For this report I calculated the density and volume per atom of 13 crystals that contain potassium with PBE, using VASP 6.6.1, and the results are collected in the table. The mean atomic mass in the table is not a result of my calculations. It follows directly from the formula of each crystal.

```
crystal,mean atomic mass (u),density (g/cm³),volume per atom (Å³)
KI (wurtzite),83,2.2,63.5
KI2 (F-43m),98,3.1,52.4
KI (rock salt),83,3.0,46.4
KI (Cmcm),83,3.0,46.4
K2IBr (R-3m),71,2.8,41.9
K2Ge (I4/mmm),50,2.1,39.5
KEuCu3 (cubic perovskite),76,3.7,34.7
K2H (I4/mmm),26,1.3,34.4
KGe5 (I-4m2),67,3.5,31.8
KNb (WC type),66,4.3,25.6
KC2 (I4/mmm),21,1.5,23.7
KScS2 (P4/mmm),37,2.7,22.6
K2SmReO6 (Fm-3m),51,5.6,15.1
```

- I found the largest volume per atom for KI (wurtzite), at 63.5 Å³, while the smallest belongs to K2SmReO6, at 15.1 Å³.
- When I compared the mean atomic mass with the volume per atom, a higher mean atomic mass was most of the time linked to a larger volume per atom.
- I noticed at least one case that does not fit. With 67 u, the mean atomic mass of KGe5 is higher than the 50 u of K2Ge, but the volume per atom of KGe5 is smaller, at 31.8 Å³ against 39.5 Å³.
- The mean volume per atom is 50.1 Å³ among the 5 crystals that contain iodine and 28.4 Å³ among those that do not.
- A similar mean atomic mass does not mean a similar volume per atom here. K2Ge and K2SmReO6 have mean atomic masses of 50 u and 51 u, but volumes per atom of 39.5 Å³ and 15.1 Å³.